Comparing ionisation energy, electron affinity and minimum direct gap across sheets that contain selenium

All values in the table are calculated results: the ionisation energy, electron affinity and minimum direct gap of 7 sheets that contain selenium, obtained with SCAN in VASP 6.6.1. Before these calculations, the crystal structures had been relaxed with PBE+D3(BJ).

```
crystal,form,ionisation energy (eV),electron affinity (eV),minimum direct gap (eV)
BiSbTeSe2,2 layers,5.5,4.8,0.67
As2Se3,4 layers,5.3,4.5,0.86
MoSe2,2 layers,5.3,4.0,1.61
BiSbTe2Se,single layer,5.2,4.3,1.17
Sb2Se3,2 layers,5.1,4.3,1.03
Bi2Te2Se,3 layers,5.1,4.7,0.43
Sb4Te3Se3,2 layers,5.0,4.6,0.37
```

The largest minimum direct gap we found belongs to MoSe2, at 1.61 eV. The smallest belongs to Sb4Te3Se3, at 0.37 eV. When we compare the electron affinity with the minimum direct gap, we see that a larger electron affinity usually comes with a smaller minimum direct gap. This does not hold for BiSbTeSe2 and Sb4Te3Se3, though: the electron affinity of BiSbTeSe2 is larger (4.8 eV compared with 4.6 eV), yet its minimum direct gap is larger than that of Sb4Te3Se3 (0.67 eV compared with 0.37 eV). On average, the minimum direct gap is 0.66 eV for the 4 crystals that contain tellurium and 1.17 eV for the rest.